Crystals of space group R3m that contain palladium, calculated Debye temperature, elastic constant C12, elastic constant C13 and lattice parameter a

For 10 crystals of space group R3m that contain palladium, LAMMPS calculations at the EAM level give the Debye temperature, elastic constant C12, elastic constant C13 and lattice parameter a shown below.

```
crystal   elastic Debye temperature (K)  C12 (GPa)  C13 (GPa)  a (Å)
Ni2PdPt                             297      153.8      130.7  2.654
Ni4PdPt2                            292      134.0      119.1  2.647
FeNiPdPt                            293      147.9      117.3  2.659
FeCo2Pd2                            338      136.6      114.6  2.647
Co2NiPd2                            340      132.5      113.3  2.642
CoNi3Pd4                            322      128.1      112.0  2.666
CoNi2Pd2                            328      121.4      104.2  2.641
CoNi2Pd                             362      119.9      102.8  2.592
Fe2Co2Pd                            337      114.5       91.5  2.599
FeNi2Pd                             340      110.6       90.2  2.597
```

The Debye temperature is mostly lower where the lattice parameter a is larger. Against this tendency, the lattice parameter a of CoNi3Pd4 exceeds that of Ni4PdPt2 (2.666 Å against 2.647 Å), while its Debye temperature is higher: 322 K against 292 K. Averaged over the 3 crystals that contain platinum, the Debye temperature is 294 K. Over the remaining crystals it is 338 K.